**Films with (010) faces that contain oxygen: calculated minimum direct gap and ionisation energy**

Table 1 gives calculated values of minimum direct gap and ionisation energy for 7 films with (010) faces that contain oxygen. The calculations used PBE+D3(BJ) and were run in GPAW. The atomic positions and cell shapes had been optimised with PBEsol in advance.

```
crystal          crystal structure    film  minimum direct gap (eV)  ionisation energy (eV)
SiGeO4(010)                   Cmmm  15.3 Å                     2.35                   7.650
GeSnO4(010)                   Cmmm  13.1 Å                     0.92                   7.281
Ge2N2O(010)                 Cmc2_1  11.6 Å                     1.94                   6.615
Li3AlGa2O6(010)               C2/m  13.0 Å                     2.78                   5.683
MgSnO2(010)                 P2_1/m   3.5 Å                     1.71                   4.685
Sn2PbO3(010)                P2_1/m   7.9 Å                     1.50                   4.404
NaHO(010)                   P2_1/m   5.1 Å                     2.51                   4.243
```

No systematic trend links the minimum direct gap to the ionisation energy in this set.